## Mean nearest-neighbour distance, surface energy and density of states near the Fermi level across films that contain germanium

Calculations with PBEsol in GPAW 26.7.0 gave the mean nearest-neighbour distance, surface energy and density of states near the Fermi level listed here. The table holds 11 films that contain germanium.

```
crystal         crystal structure    film  mean nearest-neighbour distance (Å)  surface energy (J/m²)  DOS within 0.2 eV of the Fermi level (states/eV per atom)
GeC(001)                rock salt  19.5 Å                                2.144                  0.883                                                        0.4
FeSiGe(010)                  Ima2   8.5 Å                                2.350                  1.941                                                        0.6
FeGe(001)                   P2_13   6.9 Å                                2.363                  1.683                                                        0.9
NiPtGe2(100)               Pmn2_1   3.6 Å                                2.461                  1.188                                                        0.5
PdPt5Ge3(010)                Amm2  11.8 Å                                2.482                  1.590                                                        0.3
PtGe2(110)                   Pnnm  12.7 Å                                2.503                  1.031                                                        0.4
NbWSi2Ge2(010)                 Cm   4.9 Å                                2.551                  2.342                                                        0.6
TiSiGe(001)                  C2/c   6.5 Å                                2.572                  1.923                                                        1.0
WGe2(100)                  I4/mmm   6.6 Å                                2.621                  2.263                                                        0.7
BaGe5(110)                   Imma   6.3 Å                                2.684                  0.659                                                        0.3
NaAlGe(100)                P4/nmm  12.4 Å                                2.741                  0.614                                                        0.1
```

Compare density of states near the Fermi level and surface energy. In most cases, the crystal with the higher density of states near the Fermi level also has the higher surface energy. The tendency does not hold for TiSiGe(001) and NbWSi2Ge2(010). The density of states near the Fermi level is 1.0 states/eV per atom for TiSiGe(001) and 0.6 states/eV per atom for NbWSi2Ge2(010). The surface energy is 1.923 J/m² for TiSiGe(001) and 2.342 J/m² for NbWSi2Ge2(010), so lower for TiSiGe(001).

The highest density of states near the Fermi level in the table belongs to TiSiGe(001). The lowest belongs to NaAlGe(100). The mean density of states near the Fermi level is 0.7 states/eV per atom for the 3 crystals that contain silicon, and 0.5 states/eV per atom for the others.